**Calculated substitution energy, distance to the site's neighbours and density of states near the Fermi level for point defects in crystals that contain aluminium**

For 12 point defects in crystals that contain aluminium, the substitution energy, distance to the site's neighbours and density of states near the Fermi level given below were obtained from PBEsol calculations performed in the unnamed plane-wave code.

```
crystal   crystal structure                                                               defect  substitution energy (eV)  mean distance to neighbours (Å)  DOS within 0.4 eV of the Fermi level (states/eV per atom)
TiAl                 P4/mmm                                           Hf-doped, cell of 32 atoms                     0.190                           2.8596                                                       0.89
Al12CuRu               Amm2                                           Ga-doped, cell of 56 atoms                     0.194                           2.8409                                                       0.42
Al4CuPt3                 R3                                           Cd-doped, cell of 32 atoms                     1.243                           2.7323                                                       0.25
AlNi              CsCl type                                           Si-doped, cell of 32 atoms                     2.031                           2.5745                                                       0.37
Al2GaCo3             P4/mmm                                           Cu-doped, cell of 24 atoms                     0.921                           2.4533                                                       0.49
AlGaSbP                 R3m                                            O-doped, cell of 28 atoms                    −1.006                           2.5697                                                       0.14
ScAl                   R-3m  Fe-doped, +4.5% biaxial strain in the (111) plane, cell of 32 atoms                     0.795                           2.8786                                                       0.59
Nb4Al3               P6/mmm                                           Zn-doped, cell of 28 atoms                     0.150                           2.7880                                                       0.79
AlAs              NiAs type                                           Cd-doped, cell of 48 atoms                     1.095                           2.7441                                                       0.27
LaAlNi4               P-6m2                                           Cd-doped, cell of 36 atoms                     1.456                           2.5349                                                       0.69
TiAl6Mo                C2/m                                           Pb-doped, cell of 48 atoms                     4.130                           2.9400                                                       0.36
Al3Cu                  C2/m                                           Sn-doped, cell of 36 atoms                     0.637                           2.8924                                                       0.34
```

In this set, density of states near the Fermi level and substitution energy do not appear to be related in any clear way. The defects considered carry no charge, and the energies refer to exchange of atoms with the pure elements.